We calculate defect formation energy and maximum shift of a host atom for 14 point defects in crystals that contain silicon with r2SCAN, using VASP 6.6.1, and list them below.

```
crystal       crystal structure                                                     defect  defect formation energy (eV)  max. shift of a host atom (Å)
CoNi3Si8                   Pmmm          Co-on-Ni antisite (site 2 of 2), cell of 24 atoms                         −0.44                          0.023
CeCu2Si2                 I4/mmm                               Ce vacancy, cell of 24 atoms                          4.50                          0.024
SiGe                   wurtzite                        Si-on-Ge antisite, cell of 36 atoms                          0.03                          0.035
Ta5Si3                 P6_3/mcm                           N interstitial, cell of 33 atoms                         −3.58                          0.072
W4MoSi10                   Immm  Si vacancy (next to 1 Mo, 5 Si and 4 W), cell of 29 atoms                          2.73                          0.117
NbSi2                    P6_222                           H interstitial, cell of 28 atoms                          0.79                          0.134
Si3Ge                      P3m1                               Ge vacancy, cell of 35 atoms                          3.53                          0.218
LiGaSiO4                   C2/m                  O vacancy (4-fold site), cell of 27 atoms                          5.67                          0.279
Si9Sn                       R3m                 Si vacancy (site 5 of 9), cell of 29 atoms                          3.70                          0.416
HfSi2Ge2SnN8                 P1                 Ge vacancy (site 1 of 2), cell of 27 atoms                          6.46                          0.935
Sr3CaSi8                    R32                          Si interstitial, cell of 25 atoms                          2.52                          1.276
Si13Sn                       R3                          Xe interstitial, cell of 43 atoms                          7.90                          1.582
LaAlSi                   I4_1md                        Al-on-La antisite, cell of 30 atoms                          4.33                          1.615
TiSiO4                     C2/m                               Ti vacancy, cell of 35 atoms                         13.11                          2.008
```

Of all entries, the Ti vacancy in TiSiO4 has the largest maximum shift of a host atom, 2.008 Å, and the Co-on-Ni antisite in CoNi3Si8 the smallest, 0.023 Å. Sorting by defect formation energy roughly sorts by maximum shift of a host atom too: the higher the defect formation energy, the larger the maximum shift of a host atom, on the whole. Compare the Ce vacancy in CeCu2Si2 with the Si interstitial in Sr3CaSi8: the defect formation energy of the Ce vacancy in CeCu2Si2 is higher at 4.50 eV (against 2.52 eV), but its maximum shift of a host atom of 0.024 Å is smaller than the 1.276 Å of the Si interstitial in Sr3CaSi8.

Each defect is neutral. Atoms removed or added are exchanged with the pure elements.